Young's modulus, volume per atom and Debye temperature of crystals that contain oxygen

The table lists the Young's modulus, volume per atom and Debye temperature of 13 crystals that contain oxygen, calculated with rigid-ion Morse in LAMMPS 22 Jul 2025.

| crystal | structure | Young's modulus (GPa) | volume per atom (Å³) | elastic Debye temperature (K) |
|---|---|---|---|---|
| Al2O3 | R3m | 250.95 | 8.787 | 800 |
| MgZnO2 | R-3m | 267.07 | 9.286 | 697 |
| Si2GeSnO8 | P-1 | 354.24 | 9.454 | 786 |
| ScAlO3 | R3c | 272.93 | 10.040 | 796 |
| SrCaGe2O6 | P4/mmm | 292.06 | 10.869 | 671 |
| SiSn3O8 | P2/m | 296.09 | 11.023 | 631 |
| ZrO2 | Pca2_1 | 391.61 | 11.414 | 748 |
| Mg3Zn4O7 | Imm2 | 95.25 | 11.852 | 409 |
| Mg4ZrSnO8 | F-43m | 92.25 | 11.938 | 407 |
| Ca3TiCoO6 | R-3c | 145.34 | 12.194 | 542 |
| BaLi2O2 | I4_1/amd | 51.99 | 16.267 | 302 |
| Ba2Sn3O8 | C2/m | 90.43 | 16.351 | 315 |
| Si3Sn2O10 | Imm2 | 45.10 | 27.575 | 326 |

Of all entries, the Young's modulus of ZrO2 was highest (391.61 GPa), and that of Si3Sn2O10 was lowest (45.10 GPa). As a tendency, the Debye temperature was higher for crystals with a higher Young's modulus. SiSn3O8 and Al2O3 did not follow this tendency. SiSn3O8 had the higher Young's modulus of the two (296.09 GPa against 250.95 GPa), but its Debye temperature of 631 K was lower than the 800 K of Al2O3. ZrO2 also departed from the tendency when compared with ScAlO3. Its Young's modulus was higher (391.61 GPa against 272.93 GPa), but its Debye temperature was lower (748 K against 796 K).